## Computed mean nearest-neighbour distance and surface energy of films with (100) faces that contain silicon

Here I collect 9 films with (100) faces that contain silicon and give their mean nearest-neighbour distance and surface energy, each calculated with PET-OMat-S using UPET 0.3.1.

```
crystal       crystal structure    film  mean nearest-neighbour distance (Å)  surface energy (J/m²)
Ru5Si3(100)                Pbam  10.4 Å                               2.4124                  2.416
W2MoSi6(100)               C2/m  11.7 Å                               2.5635                  2.214
NiSi(100)                  Pnma  10.2 Å                               2.2853                  1.969
TaSiAs(100)              P4/nmm   8.7 Å                               2.5931                  1.928
Ni2Si(100)                 Pnma   4.9 Å                               2.3119                  1.821
Si2C(100)                  Imm2   9.7 Å                               1.9435                  1.574
Si2GeC(100)              Pmn2_1   5.2 Å                               2.0009                  1.185
CoAuSi2(100)             Pmn2_1   5.3 Å                               2.2828                  1.179
BaSrSi4(100)              I-4m2   9.0 Å                               2.6279                  0.670
```

The largest mean nearest-neighbour distance in the table belongs to BaSrSi4(100), at 2.6279 Å, and the smallest to Si2C(100), at 1.9435 Å. As far as this table goes, the surface energy does not follow the mean nearest-neighbour distance in any recognisable way. The mean nearest-neighbour distance of NiSi(100) (2.2853 Å) is close to that of CoAuSi2(100) (2.2828 Å). Their surface energies, however, differ clearly, at 1.969 J/m² and 1.179 J/m².